Calculations with HSE06, run in VASP, gave the formation energy and volume per atom of 15 crystals that contain tin, which are listed in the table.

```
crystal          structure  formation energy (eV/atom)  volume per atom (Å³)
TaSn           zinc blende                       1.673                 30.93
Cu2HgSnTe4            Aem2                      -0.266                 30.34
Ca3SnSe4             Pm-3m                      -1.759                 26.57
Na2ZnSnSe3S             Cm                      -0.844                 25.53
Be2SiSnSb3As            P1                      -0.054                 24.56
Zn4Ge2SnPbAs8           C2                      -0.216                 24.22
CdAu2SnS4            I-42m                      -0.254                 24.19
Be2SiSnSb2As2           P1                      -0.121                 23.08
SnSiO4              P4_122                      -2.087                 21.92
SnSO                  Imma                      -0.919                 18.51
Pd3Sn                Fm-3m                      -0.649                 16.07
Sn2Bi2O7             Fd-3m                      -1.473                 13.55
CaSnO3                 R-3                      -2.341                 13.42
Sr2TiSnO6            Fm-3m                      -2.804                 12.60
ZrSnO4              I4_1md                      -2.636                 12.45
```

In this set, the volume per atom was largest for TaSn, with 30.93 Å³, and smallest for ZrSnO4, with 12.45 Å³. Across the table, the formation energy was generally higher for crystals whose volume per atom was larger. Comparing Ca3SnSe4 with Be2SiSnSb2As2 went against the tendency: the volume per atom of Ca3SnSe4 was larger (26.57 Å³ against 23.08 Å³), yet its formation energy was lower (-1.759 eV/atom against -0.121 eV/atom). Splitting the table gave a mean volume per atom of 15.41 Å³ for the 6 crystals that contain oxygen and of 25.05 Å³ for the rest. For TaSn and Cu2HgSnTe4, the volume per atom was almost the same (30.93 Å³ and 30.34 Å³), while the formation energy was clearly different (1.673 eV/atom and -0.266 eV/atom).